Here we have calculated the minimum direct gap and effective hole mass for 9 crystals that contain germanium, using PBE as the method and CP2K as the program, and collected the results in a table. The geometry of each crystal was taken from a previous relaxation, which used rev-vdW-DF2 as its method. We should keep in mind that the mean atomic mass is fixed by the formula and is therefore not a calculated result.

| crystal | structure | minimum direct gap (eV) | hole mass (mₑ) | mean atomic mass (u) |
|---|---|---|---|---|
| Sc2Ge2S5 | P-3m1 | 0.940 | 0.51 | 43.9 |
| GeSnO2 | Pmn2_1 | 2.130 | 0.63 | 55.8 |
| GeSnO2 | P4mm | 1.909 | 1.14 | 55.8 |
| GeSnI2Br2 | R3m | 1.796 | 2.01 | 100.8 |
| YGe2SbTe5 | P3m1 | 0.548 | 0.16 | 110.4 |
| GeSnS2 | Pmn2_1 | 1.169 | 0.32 | 63.9 |
| ZnCdGe2O4 | Cm | 1.956 | 0.78 | 48.4 |
| GeF2 | P2_12_12_1 | 4.412 | 2.45 | 36.9 |
| GeSnSe2 | Pmn2_1 | 0.813 | 0.22 | 87.3 |

There is a clear trend between the minimum direct gap and the effective hole mass. On the whole, the crystals with a larger minimum direct gap also show a larger effective hole mass. We should not expect the rule to hold for every pair. For GeSnO2 (Pmn2_1) and GeSnI2Br2, the minimum direct gap values are 2.130 eV and 1.796 eV, so GeSnO2 (Pmn2_1) has the larger one, but the effective hole mass values are 0.63 mₑ and 2.01 mₑ, and the effective hole mass of GeSnO2 (Pmn2_1) is smaller.

Reading down the column, we find that the effective hole mass is largest for GeF2, at 2.45 mₑ, and smallest for YGe2SbTe5, at 0.16 mₑ. The series GeSnO2 (Pmn2_1) 0.63 mₑ, GeSnS2 0.32 mₑ, GeSnSe2 0.22 mₑ, in which a single element moves down its group, shows an effective hole mass that decreases step by step.

These results do not tell us whether all of the crystals can really be made. Some of them have so far appeared only in calculations.